### Crystals of space group P4mm that contain germanium and their computed lattice parameter a and c-axis phonon-limited resistivity at 300 K

Here is what I got for 9 crystals of space group P4mm that contain germanium. The table lists their lattice parameter a and c-axis phonon-limited resistivity at 300 K, all calculated with r2SCAN in the unnamed plane-wave code.

| crystal | a (Å) | c-axis phonon-limited resistivity at 300 K (μΩ cm) |
|---|---|---|
| ZrTaV2Ge2 | 3.6428 | 55.5 |
| Ta2Si3Ge | 3.2947 | 13.5 |
| Ni2Pt2SiGe | 3.5927 | 12.6 |
| Ni2Pd2SiGe | 3.5680 | 11.1 |
| HfTaV2Ge2 | 3.6277 | 53.1 |
| TiTaV2Ge2 | 3.5732 | 48.2 |
| NbWSi3Ge | 3.2611 | 48.2 |
| WMoSi3Ge | 3.2343 | 10.6 |
| W2Si3Ge | 3.2391 | 9.7 |

I get the largest lattice parameter a for ZrTaV2Ge2, 3.6428 Å, and the smallest lattice parameter a for WMoSi3Ge, 3.2343 Å. As a rough trend, the entries with a larger lattice parameter a also have a higher c-axis phonon-limited resistivity at 300 K. It doesn't hold for every pair. For Ni2Pt2SiGe I get a lattice parameter a of 3.5927 Å and a c-axis phonon-limited resistivity at 300 K of 12.6 μΩ cm, for NbWSi3Ge a lattice parameter a of 3.2611 Å and a c-axis phonon-limited resistivity at 300 K of 48.2 μΩ cm, so Ni2Pt2SiGe has the larger lattice parameter a but its c-axis phonon-limited resistivity at 300 K is lower. I find almost equal lattice parameter a values for Ni2Pd2SiGe and TiTaV2Ge2, 3.5680 Å and 3.5732 Å, but a clear gap in the c-axis phonon-limited resistivity at 300 K, 11.1 μΩ cm against 48.2 μΩ cm. I get a mean lattice parameter a of 3.2448 Å for the 3 crystals that contain tungsten and 3.5499 Å for all others. In the series TiTaV2Ge2 3.5732 Å, ZrTaV2Ge2 3.6428 Å, HfTaV2Ge2 3.6277 Å, where only one element changes down a group, the lattice parameter a goes up at some steps and down at others.